The table lists the maximum gap near the Fermi level and outward shift of the neighbours of 14 point defects in crystals that contain oxygen, calculated with PBE in the unnamed code.

```
crystal    crystal structure                                             defect  max. gap near the Fermi level (eV)  mean outward shift of neighbours (Å)
Sc3GaO6                  R-3                Sc-on-Ga antisite, cell of 40 atoms                                4.13                                 0.061
ScAlMgO4                 R3m                Al-on-Sc antisite, cell of 28 atoms                                3.60                                -0.127
InBO3                   R-3c                        O vacancy, cell of 39 atoms                                2.07                                -0.069
MgZnCdO3                P3m1                       Cd vacancy, cell of 23 atoms                                1.31                                 0.104
MgZnO2                 P-4m2                Mg-on-Zn antisite, cell of 64 atoms                                1.98                                -0.017
Al3GaO6                   Cm         Al vacancy (site 1 of 3), cell of 29 atoms                                3.74                                 0.241
Na2O            antifluorite                        O vacancy, cell of 47 atoms                                1.16                                 0.134
Bi2Se2O                    –  Se vacancy (4-fold site), sheet, cell of 19 atoms                                0.50                                 0.011
Sr2TiSnO6               I4/m          O vacancy (4-fold site), cell of 29 atoms                                1.67                                -0.046
HfO2                  Pca2_1          O vacancy (3-fold site), cell of 23 atoms                                2.55                                -0.001
ZrHfSi2O8                 Pm         Si vacancy (site 2 of 2), cell of 23 atoms                                3.50                                 0.212
Si2GeO6                   C2                       Si vacancy, cell of 35 atoms                                2.96                                -0.056
ZnO                 wurtzite                        O vacancy, cell of 35 atoms                                1.57                                -0.181
SrWO4                 I4_1/a                        W vacancy, cell of 23 atoms                                1.50                                -0.478
```

The Se vacancy in Bi2Se2O shows the smallest maximum gap near the Fermi level, 0.50 eV, and the Sc-on-Ga antisite in Sc3GaO6 the largest, 4.13 eV. Knowing the outward shift of the neighbours tells us little about the maximum gap near the Fermi level here.